Table of density, mean nearest-neighbour distance and band gap for crystals that contain strontium

The table below gives the density, mean nearest-neighbour distance and band gap of 7 crystals that contain strontium, as calculated with LDA in Quantum ESPRESSO 7.5. The mean atomic mass given in the table is determined by the composition alone and does not derive from the calculations.

\begin{tabular}{lrrrrr}
\hline
crystal & structure & density (g/cm³) & mean atomic mass (u) & mean nearest-neighbour distance (Å) & band gap (eV) \\
\hline
SrCO3 & R-3c & 3.60 & 29.53 & 1.52 & 4.8 \\
SrZrO3 & cubic perovskite & 5.48 & 45.37 & 2.22 & 3.3 \\
SrGaSiH & P3m1 & 4.45 & 46.61 & 2.08 & 0.2 \\
SrCaTiPtO6 & I-4 & 6.86 & 46.66 & 2.03 & 1.0 \\
Sr2CuBrO2 & R-3m & 4.66 & 58.45 & 2.21 & 2.5 \\
SrPd2As2 & I4/mmm & 7.89 & 90.06 & 2.67 & 0.0 \\
SrSnTe2 & P4/mmm & 5.85 & 115.38 & 3.19 & 0.3 \\
\hline
\end{tabular}

Crystals with a higher mean atomic mass tend, on the whole, to have a larger mean nearest-neighbour distance as well. An exception is found in SrCaTiPtO6 and SrZrO3. The mean atomic mass of SrCaTiPtO6 is higher (46.66 u against 45.37 u), but its mean nearest-neighbour distance, at 2.03 Å, is smaller than that of SrZrO3, at 2.22 Å.